## Density of states near the Fermi level and defect formation energy for a set of point defects in crystals that contain antimony

The table lists the density of states near the Fermi level and defect formation energy of 8 point defects in crystals that contain antimony, calculated with PBE in Quantum ESPRESSO 7.5.

| crystal | crystal structure | defect | DOS within 0.4 eV of the Fermi level (states/eV per atom) | defect formation energy (eV) |
|---|---|---|---|---|
| Ga4Sb3P | P-43m | Sb vacancy, cell of 31 atoms | 0.17 | 2.464 |
| Sb | R-3m | Sb vacancy, cell of 31 atoms | 0.34 | 1.418 |
| ScSb | rock salt | Sc vacancy, cell of 31 atoms | 0.30 | 1.579 |
| AuSb2 | Pa-3 | Au vacancy, cell of 23 atoms | 0.48 | 1.276 |
| PtSb | NiAs type | B interstitial, cell of 33 atoms | 0.46 | 2.456 |
| NiSb2 | Pnnm | Sb interstitial, cell of 25 atoms | 0.47 | 2.583 |
| BaCd2Sb2 | P-3m1 | Sb vacancy, cell of 29 atoms | 0.14 | 2.010 |
| MgPtSb | half-Heusler | Sb-on-Pt antisite, cell of 24 atoms | 0.30 | 2.389 |

The Au vacancy in AuSb2 has the highest density of states near the Fermi level of all entries, 0.48 states/eV per atom, while the Sb vacancy in BaCd2Sb2 has the lowest density of states near the Fermi level, 0.14 states/eV per atom. The density of states near the Fermi level and the defect formation energy show no systematic relation here.

The defects are treated as neutral. Defect energies are given with respect to exchange of atoms with the pure elements.